## Crystals that contain cadmium: minimum direct gaps

Below are the minimum direct gaps of 18 crystals that contain cadmium. They were calculated with GPAW, using PBEsol. Structural relaxation had been done earlier with PBE, and those structures were used as input. Unlike the other columns, the mean atomic mass was obtained from the formula alone.

<table>
<tr><th>crystal</th><th>structure</th><th>minimum direct gap (eV)</th><th>mean atomic mass (u)</th></tr>
<tr><td>MgCdB4C4</td><td>P2/m</td><td>1.05</td><td>23</td></tr>
<tr><td>Mg2ZnCdO4</td><td>P3m1</td><td>0.73</td><td>36</td></tr>
<tr><td>Al2CdS4</td><td>spinel</td><td>2.36</td><td>42</td></tr>
<tr><td>MgCdGe2O4</td><td>Pm</td><td>2.07</td><td>43</td></tr>
<tr><td>Mg2ZnCdS4</td><td>Pm</td><td>2.05</td><td>44</td></tr>
<tr><td>Sr3Nb2CdO9</td><td>P-3m1</td><td>3.01</td><td>47</td></tr>
<tr><td>Zn2CdO3</td><td>Cmc2_1</td><td>0.18</td><td>49</td></tr>
<tr><td>Cd2SiSnN4</td><td>Pc</td><td>0.56</td><td>53</td></tr>
<tr><td>CdSnO3</td><td>R32</td><td>0.44</td><td>56</td></tr>
<tr><td>CdHSeCl</td><td>P6_3mc</td><td>1.66</td><td>57</td></tr>
<tr><td>MgCd2S3</td><td>P3m1</td><td>1.37</td><td>58</td></tr>
<tr><td>ZrHfCd2O6</td><td>R3</td><td>2.46</td><td>59</td></tr>
<tr><td>MgCdSeS</td><td>Pmm2</td><td>1.44</td><td>62</td></tr>
<tr><td>Mg3CdTe4</td><td>P-43m</td><td>1.62</td><td>87</td></tr>
<tr><td>Mg2ZnCdTe4</td><td>Pm</td><td>1.31</td><td>92</td></tr>
<tr><td>CsCdBr3</td><td>P6_3/mmc</td><td>2.78</td><td>97</td></tr>
<tr><td>ZnCdTe2</td><td>P-4m2</td><td>0.67</td><td>108</td></tr>
<tr><td>CdPbTe2</td><td>R3m</td><td>1.22</td><td>144</td></tr>
</table>

At 3.01 eV, Sr3Nb2CdO9 showed the largest minimum direct gap of the table. Zn2CdO3 showed the smallest minimum direct gap, at 0.18 eV. In these results, minimum direct gap and mean atomic mass did not appear to be related in any clear way.